Each row holds one of 11 crystals of space group Fm-3m, together with its band gap, volume per atom and density. The values come from LDA calculations run in VASP 6.6.1.

| crystal | band gap (eV) | volume per atom (Å³) | density (g/cm³) |
|---|---|---|---|
| Ba2SbAsS6 | 0.00 | 23.616 | 4.67 |
| Cs2NaScF6 | 7.06 | 15.832 | 4.70 |
| HgGeH6 | 0.00 | 11.665 | 4.97 |
| Ca2ScTaO6 | 3.08 | 12.464 | 5.36 |
| BaSrZr2O6 | 3.20 | 14.118 | 5.92 |
| Ba2SbPO6 | 1.92 | 12.812 | 6.78 |
| Ni6Cu2C | 0.00 | 9.867 | 9.19 |
| FeCoPb2O6 | 0.00 | 10.587 | 9.81 |
| In3Au | 0.00 | 22.081 | 10.18 |
| KW3 | 0.00 | 16.836 | 14.56 |
| InPt7 | 0.00 | 15.239 | 20.16 |

The largest volume per atom in the table belongs to Ba2SbAsS6, at 23.616 Å³, and the smallest to Ni6Cu2C, at 9.867 Å³. Knowing the density of a crystal here says little about its volume per atom. All densities here follow from the mean atomic mass divided by the volume per atom. Taking the mass in u and the volume in Å³, the factor 1.6605 converts the result to g/cm³. Ba2SbAsS6 and Cs2NaScF6 have nearly the same density (4.67 g/cm³ and 4.70 g/cm³) but clearly different volume per atom: 23.616 Å³ against 15.832 Å³. For the crystals that contain oxygen, 4 in number, the mean volume per atom is 12.495 Å³. The rest come to 16.448 Å³.